Calculations with PET-OMat-S in UPET gave distance to the site's neighbours, change in volume per atom and substitution energy for 9 point defects in crystals that contain silicon. The table collects the results.

| crystal | crystal structure | defect | mean distance to neighbours (Å) | change in volume (%) | substitution energy (eV) |
|---|---|---|---|---|---|
| Si4GeC3 | Pm | B-doped, cell of 32 atoms | 1.83 | −2.339 | 1.429 |
| Si2Ge | Cm | Al-doped, cell of 24 atoms | 2.43 | 0.723 | 0.529 |
| SiGe2 | Imm2 | P-doped, cell of 30 atoms | 2.44 | −0.037 | 0.152 |
| Si2Ge2Sn | R3m | Al-doped, cell of 30 atoms | 2.57 | 0.522 | −0.127 |
| AlCo2Si2 | P-3m1 | Fe-doped, cell of 45 atoms | 2.47 | 0.066 | 0.435 |
| Cu2HgSiTe4 | I-42m | Ag-doped, cell of 40 atoms | 2.80 | −0.741 | −0.060 |
| NbSi3C4 | P3m1 | B-doped, cell of 32 atoms | 2.01 | 1.023 | 1.227 |
| Si6GeC5 | Pmm2 | In-doped, cell of 48 atoms | 2.18 | 2.124 | 2.403 |
| Ti2NbMoSi4 | Pmm2 | Hf-doped, cell of 32 atoms | 2.79 | 1.306 | 0.347 |

In most pairs of crystals, the one with the larger distance to the site's neighbours has the lower substitution energy. Compare Fe-doped AlCo2Si2 with P-doped SiGe2. The distance to the site's neighbours of Fe-doped AlCo2Si2 is larger: 2.47 Å against 2.44 Å. The substitution energy of Fe-doped AlCo2Si2 is higher: 0.435 eV against 0.152 eV. The mean distance to the site's neighbours is 2.01 Å for crystals that contain carbon. There are 3 of them. The remaining crystals average 2.58 Å.

All defects here carry no charge. Atoms are exchanged with the pure elements in the energy reference.